## The transverse speed of sound, formation energy and lattice parameter b of crystals of space group P2/m

Here are 15 crystals of space group P2/m with their transverse speed of sound, formation energy and lattice parameter b. Every value comes from a PET-OMat-S+D3(BJ) calculation run in UPET 0.3.1.

```
crystal	transverse speed of sound (km/s)	formation energy (eV/atom)	b (Å)
Sc5AlN6	6.01	-1.9615	3.12
Sc7InN8	5.43	-1.8416	3.19
Y2ScAlN4	4.69	-1.6737	3.24
Ca2Mg4Se3S3	3.63	-1.6655	3.85
CaYScTe2Se2	2.38	-1.6351	4.17
CaSc2Te2Se2	2.46	-1.5647	4.05
YSc2InN4	4.49	-1.4804	3.28
YScAlInN4	4.28	-1.2270	3.23
Sc3AlIn2N6	4.77	-1.1637	3.16
Al2PBrCl2	1.84	-1.1577	3.75
YAl2InN4	4.57	-1.0017	3.14
Sc2AlIn3N6	4.11	-0.7686	3.20
MgAlSe2I	2.02	-0.7591	3.71
ScAlIn2N4	4.11	-0.7039	3.18
FeSeS	4.22	-0.5567	3.46
```

A larger lattice parameter b mostly comes with a lower transverse speed of sound. Compare Y2ScAlN4 with ScAlIn2N4. Y2ScAlN4 has a larger lattice parameter b, 3.24 Å against 3.18 Å, and still its transverse speed of sound, at 4.69 km/s, is higher than that of ScAlIn2N4, at 4.11 km/s. Likewise, Sc7InN8 has a larger lattice parameter b than YAl2InN4 (3.19 Å and 3.14 Å respectively), yet its transverse speed of sound is higher: 5.43 km/s, compared with 4.57 km/s for YAl2InN4. No crystal in the table exceeds the transverse speed of sound of Sc5AlN6, at 6.01 km/s, and none falls below that of Al2PBrCl2, at 1.84 km/s.